Computed with PBE (VASP 6.6.1): mean nearest-neighbour distance and formation energy for 17 crystals that contain antimony. The mean atomic mass is not a computed result, it follows from the formula. Calculations like these don't show whether all of these crystals can be made, and some exist only on paper.

| crystal | structure | mean nearest-neighbour distance (Å) | formation energy (eV/atom) | mean atomic mass (u) |
|---|---|---|---|---|
| KIn2SbC | P4mm | 2.6163 | 0.502 | 80.50 |
| CdSb | wurtzite | 2.7920 | 0.156 | 117.09 |
| In2Bi3Sb | P-6m2 | 3.1770 | 0.106 | 163.06 |
| Al2Ga3Sb3N2 | R3m | 2.2760 | 0.024 | 65.64 |
| In6Bi5Sb | Pmm2 | 3.1269 | -0.008 | 154.63 |
| LiHgSnSb2 | P-4m2 | 2.9518 | -0.085 | 113.95 |
| LiAu2Sb2 | I4/mmm | 2.9500 | -0.088 | 128.88 |
| In2SbP | Pmm2 | 2.6952 | -0.125 | 95.59 |
| Al3Ga3Sb5P | P3m1 | 2.6131 | -0.161 | 77.49 |
| Au2BiSbS4 | Cc | 2.3942 | -0.193 | 106.61 |
| NbFeSb | half-Heusler | 2.5780 | -0.355 | 90.17 |
| K3ZnHg2Sb3 | R32 | 3.0722 | -0.368 | 105.46 |
| Ba3Mg2Hf3Sb10 | Amm2 | 3.0041 | -0.379 | 122.98 |
| ScSnSbS4 | I-4m2 | 2.6543 | -0.766 | 59.10 |
| Sc2TaSbN4 | P-6m2 | 2.2537 | -0.994 | 56.08 |
| NiSb2O4 | P4_2/mbc | 2.0070 | -1.148 | 52.32 |
| K2TaSbO6 | P4/mmm | 2.1750 | -2.092 | 47.69 |

The mean nearest-neighbour distance ranges from 2.0070 Å for NiSb2O4 to 3.1770 Å for In2Bi3Sb. Crystals with a larger mean nearest-neighbour distance mostly have a higher mean atomic mass too. ScSnSbS4 breaks the pattern relative to Au2BiSbS4, with a larger mean nearest-neighbour distance (2.6543 Å vs 2.3942 Å) but a lower mean atomic mass (59.10 u vs 106.61 u).